**Point defects in crystals that contain lithium: outward shift of the neighbours and maximum shift of a host atom**

Here we report the outward shift of the neighbours and maximum shift of a host atom for 16 point defects in crystals that contain lithium, all calculated with PET-OMat-S+D3(BJ) using UPET 0.3.1.

| crystal | crystal structure | defect | mean outward shift of neighbours (Å) | max. shift of a host atom (Å) |
|---|---|---|---|---|
| LiCoO2 | R-3m | Co-on-Li antisite, +2% biaxial strain in the (0001) plane, cell of 28 atoms | -0.025 | 0.06 |
| Li3N | P6/mmm | Li vacancy (2-fold site), +1% biaxial strain in the (0001) plane, cell of 31 atoms | 0.035 | 0.06 |
| Li4ZnCd3As4 | P-43m | Li vacancy (4-fold site), cell of 23 atoms | 0.002 | 0.07 |
| LiAgAu2I8 | P-1 | Ag-on-Au antisite (site 1 of 2), cell of 24 atoms | 0.048 | 0.09 |
| LiHgP | R3m | Li vacancy, +3% biaxial strain in the (111) plane, cell of 23 atoms | 0.025 | 0.10 |
| LiInO2 | P4/nmm | Li-on-In antisite, +1.5% biaxial strain in the (001) plane, cell of 32 atoms | -0.021 | 0.12 |
| LiInTe2 | I-42d | Li-on-In antisite, cell of 32 atoms | -0.106 | 0.14 |
| LiO | P-62m | Li vacancy (site 1 of 2), cell of 35 atoms | 0.036 | 0.15 |
| Li2IBr | P3m1 | Li vacancy (next to 3 Br and 1 I), cell of 35 atoms | -0.037 | 0.19 |
| Li2AlFeO4 | Pmn2_1 | Li vacancy, cell of 31 atoms | 0.144 | 0.19 |
| Na3Li3I2Cl4 | P2/m | Cl vacancy (site 2 of 2), cell of 23 atoms | 0.051 | 0.22 |
| LiC | Immm | Li vacancy, −1.2% biaxial strain in the (001) plane, cell of 31 atoms | 0.080 | 0.22 |
| Li2MgPb | P6_3/mmc | Mg vacancy, cell of 23 atoms | -0.152 | 0.25 |
| Li7NbO6 | R3 | Li vacancy (site 2 of 3), cell of 27 atoms | 0.131 | 0.29 |
| BaLiGaF6 | P312 | F vacancy, cell of 26 atoms | 0.087 | 0.37 |
| LiGaS2 | P3m1 | Ga vacancy, cell of 35 atoms | -0.221 | 0.89 |

Across these crystals, the maximum shift of a host atom and the outward shift of the neighbours do not relate in any obvious pattern. At 0.144 Å, the outward shift of the neighbours of the Li vacancy in Li2AlFeO4 is the largest in the table. The Ga vacancy in LiGaS2 sits at the other end with -0.221 Å.